The volume per atom, density and formation energy of 7 crystals that contain iridium were obtained from BLYP calculations performed with SIESTA 5.4.2 and are collected in the table. The mean atomic mass is not a result of the calculations but follows directly from the chemical formula.

```
crystal    structure  mean atomic mass (u)  volume per atom (Å³)  density (g/cm³)  formation energy (eV/atom)
MgZrInIr       F-43m                 105.6                19.070            9.199                       -0.46
TaIr3     Cu3Au type                 189.4                15.709           20.021                       -0.69
MgZrAlIr       F-43m                  83.7                17.457            7.960                       -0.71
TiAlCuIr       F-43m                  82.7                14.795            9.277                       -0.72
La3Ir2           R-3                 160.2                28.233            9.424                       -0.82
IrO2          rutile                  74.7                11.270           11.012                       -0.98
IrRu3O8         C2/m                  52.0                11.124            7.755                       -1.29
```

- Crystals with a larger volume per atom tend to have a higher mean atomic mass as well.
- Not every pair fits. For MgZrInIr the volume per atom is 19.070 Å³ and the mean atomic mass is 105.6 u. For TaIr3 they are 15.709 Å³ and 189.4 u. The mean atomic mass of MgZrInIr is lower, although its volume per atom is larger.
- The extremes of the volume per atom are given by La3Ir2 with 28.233 Å³ at the upper end and by IrRu3O8 with 11.124 Å³ at the lower end.